For 10 crystals of three elements, the density of states near the Fermi level and Fermi velocity were calculated with rSCAN in VASP. The values are collected in the following table. Structural relaxation preceded these calculations and was performed with r2SCAN. The mean atomic mass in the table is not a calculated result but follows directly from the chemical formula.

\begin{tabular}{lrrrr}
\hline
crystal & structure & DOS within 0.2 eV of the Fermi level (states/eV per atom) & mean atomic mass (u) & mean Fermi velocity (×10⁵ m/s) \\
\hline
Ga2TeS & P4/mmm & 0.326 & 74.8 & 9.3 \\
SrGaAg2 & R-3m & 0.464 & 93.3 & 7.3 \\
ZrTiN2 & P4/mmm & 0.421 & 41.8 & 7.2 \\
TaNbC2 & P-6m2 & 0.422 & 74.5 & 6.3 \\
HgZnTe2 & R-3m & 0.562 & 130.3 & 6.0 \\
ZnCdTe2 & R-3m & 0.396 & 108.2 & 5.2 \\
TaNbGe2 & P-6m2 & 0.859 & 104.8 & 3.9 \\
MoSiC2 & P-4m2 & 0.685 & 37.0 & 3.8 \\
AgAuO2 & R-3m & 0.427 & 84.2 & 3.3 \\
CdSiN2 & R-3m & 0.165 & 42.1 & 2.2 \\
\hline
\end{tabular}

Knowing the mean atomic mass of a crystal in this table gives no clear indication of its density of states near the Fermi level. The highest density of states near the Fermi level in the table belongs to TaNbGe2 (0.859 states/eV per atom), the lowest to CdSiN2 (0.165 states/eV per atom).